### Density and mean nearest-neighbour distance of crystals that contain zirconium

This table gives density and mean nearest-neighbour distance for 9 crystals that contain zirconium. They were computed in UPET 0.3.1 at the PET-OMAD-S level. The column of mean atomic mass is derived from the formula alone and involves no calculation.

| crystal | structure | mean atomic mass (u) | density (g/cm³) | mean nearest-neighbour distance (Å) |
|---|---|---|---|---|
| Zr2Pb3S7 | I4/mmm | 86 | 5.828 | 2.5989 |
| Zr2HgN2 | P4mm | 82 | 7.190 | 2.1835 |
| ZrHfSi2S2 | P4mm | 65 | 6.588 | 2.5814 |
| ZrSi | Cmmm | 60 | 5.677 | 2.7364 |
| ZrTi3Si2Ge2 | Pmm2 | 55 | 5.732 | 2.6298 |
| ZrNiSi2 | Pmn2_1 | 52 | 6.099 | 2.4496 |
| BaSrZr2O6 | Amm2 | 50 | 5.818 | 2.2035 |
| Zr5TiN6 | P-6m2 | 49 | 7.179 | 2.2412 |
| ZrAl2 | P6/mmm | 48 | 4.532 | 2.6939 |

Of all entries, ZrSi has the largest mean nearest-neighbour distance (2.7364 Å) and Zr2HgN2 the smallest (2.1835 Å). Crystals with a higher density mostly have a smaller mean nearest-neighbour distance. ZrHfSi2S2 departs from this pattern relative to BaSrZr2O6. Its density is higher, 6.588 g/cm³ against 5.818 g/cm³, while its mean nearest-neighbour distance is larger, 2.5814 Å against 2.2035 Å.